Using HSEsol in the unnamed code, we calculated the band gaps of 8 crystals of space group C2/m, and the results are listed below. Structure relaxation was done separately, with PBE, ahead of the calculations reported here. The column for mean atomic mass is taken from the formula of each crystal, not from the calculations.

| crystal | band gap (eV) | mean atomic mass (u) |
|---|---|---|
| CdPb5Te6 | 1.0 | 160 |
| AlIn6N7 | 1.0 | 58 |
| Ga4GeS8 | 1.4 | 47 |
| ZnSnO3 | 2.3 | 46 |
| ZnGeO3 | 3.0 | 37 |
| YAlN2 | 2.9 | 36 |
| ZnSiO3 | 4.5 | 28 |
| Al2O3 | 6.2 | 20 |

In the series ZnSiO3 4.5 eV, ZnGeO3 3.0 eV, ZnSnO3 2.3 eV, only one element changes, moving down its group, and the band gap falls at every step. On the whole, mean atomic mass and band gap pull in opposite directions here: where the mean atomic mass is higher, the band gap is usually smaller.

Counterexample: ZnGeO3, mean atomic mass 37 u, band gap 3.0 eV, against YAlN2, mean atomic mass 36 u, band gap 2.9 eV. The mean atomic mass is higher for ZnGeO3, the band gap larger. Splitting the table, the 4 entries that contain oxygen come out at a mean band gap of 4.0 eV, compared with 1.6 eV for the remainder.